The table below collects the work function and density of states near the Fermi level for 12 films that contain ruthenium. Every value comes from a PBEsol calculation carried out in GPAW.

| crystal | crystal structure | film | work function (eV) | DOS within 0.2 eV of the Fermi level (states/eV per atom) |
|---|---|---|---|---|
| NiRu2(11-20) | P-3m1 | 5.3 Å | 4.62 | 1.5 |
| IrRu(11-20) | WC type | 6.8 Å | 4.75 | 1.4 |
| CuAgRu(100) | I4mm | 3.9 Å | 4.38 | 1.3 |
| NiPt3Ru(001) | – | 14 Å, Ni at the surface | 4.59 | 1.3 |
| AuPt3Ru(001) | – | 14 Å, Au at the surface | 4.84 | 1.2 |
| RuRe(10-10) | R-3m | 6.3 Å | 4.68 | 1.0 |
| YVRu2(110) | P4/mmm | 8.7 Å | 3.70 | 0.9 |
| TiTa2Ru3(101) | P4/mmm | 5.8 Å | 4.15 | 0.7 |
| TiTaRu2(110) | – | 9 Å, Ta at the surface | 4.77 | 0.6 |
| Zr3Ru2WSi3(010) | Amm2 | 17.7 Å | 4.02 | 0.5 |
| NiRuSi4(101) | P4/mmm | 9.5 Å | 5.03 | 0.5 |
| Hf3Ga2Ru5(110) | – | 11 Å, Ga at the surface | 4.57 | 0.4 |

In this table, the work function and the density of states near the Fermi level show no clear relation to each other.